### Table of net spin moments per atom for crystals of four elements

The table lists the net spin moments per atom of 11 crystals of four elements, calculated with PBE in CP2K 2026.2. All crystal structures had first been relaxed with PBEsol, and the calculations start from these. Note on the mass column: these values follow from the formulas and are not calculated results.

| crystal | mean atomic mass (u) | net moment per atom (μB) |
|---|---|---|
| Mn2NiAuSb2 (P-62m) | 101.5 | 1.36 |
| Mn2NClF2 (Pmmm) | 32.9 | 1.12 |
| MgVPBr (Pmm2) | 46.5 | 0.75 |
| MnGa4FeO8 (F-43m) | 37.0 | 0.65 |
| Li2MgMn3O8 (R-3m) | 23.6 | 0.64 |
| KCrSbO3 (Imm2) | 43.5 | 0.50 |
| Li3Ni3AgO8 (R-3m) | 28.9 | 0.12 |
| Ba2ZrMoO6 (Fm-3m) | 55.8 | 0.00 |
| Ti2NbMoO8 (C2/m) | 34.4 | 0.00 |
| W2MoSnO8 (Immm) | 59.2 | 0.00 |
| AlCoCu4Ag2 (Pmm2) | 69.5 | 0.00 |

The 4 crystals that contain manganese have a mean net spin moment per atom of 0.94 μB. For the others, the mean is 0.20 μB. Sorting the crystals by mean atomic mass leaves the net spin moment per atom without any clear order, so the two appear unrelated in this set.